### Computed effective hole mass, formation energy and minimum direct gap for crystals that contain hafnium

The table lists the effective hole mass, formation energy and minimum direct gap of 14 crystals that contain hafnium, all calculated with PBEsol in VASP.

```
crystal	hole mass (mₑ)	formation energy (eV/atom)	minimum direct gap (eV)
Y2ZrHfO7 (Cm)	1.7	-3.5632	4.5
ZrHfO4 (P2_12_12)	2.4	-3.5799	4.4
HfSO (P2_13)	0.6	-2.6686	3.5
Mg2HfSnO6 (R3)	1.8	-2.7250	3.5
BaZrHfPbO6 (I-4)	1.1	-3.0216	3.4
Zr2HfTiO8 (Cm)	3.2	-3.4434	3.1
Cs2HfI3Cl3 (R3m)	0.7	-1.7622	2.5
HfTiN2O (Cm)	0.8	-2.1353	1.7
HfGe3O8 (Immm)	1.5	-2.1808	1.6
HfSi2PbO8 (I-4m2)	2.3	-2.5586	1.4
ZrHfS4 (Pc)	0.4	-1.5599	1.0
HfSnS4 (Pmmn)	0.8	-0.8893	0.8
SrHf2PbSe6 (Amm2)	0.3	-1.2006	0.4
Na2Hf3Cl8 (R3m)	1.6	-1.5646	0.4
```

Crystals with a larger effective hole mass mostly have a lower formation energy. An exception is Na2Hf3Cl8 against HfSO: Na2Hf3Cl8 has the larger effective hole mass of the two (1.6 mₑ against 0.6 mₑ), yet its formation energy of -1.5646 eV/atom is higher than that of HfSO (-2.6686 eV/atom). Likewise, HfSi2PbO8 has a larger effective hole mass than BaZrHfPbO6 (2.3 mₑ and 1.1 mₑ, respectively), but the formation energy of HfSi2PbO8 is higher, at -2.5586 eV/atom against -3.0216 eV/atom. Averaged over the 3 crystals that contain sulfur, the effective hole mass comes to 0.6 mₑ. For the others the mean is 1.6 mₑ.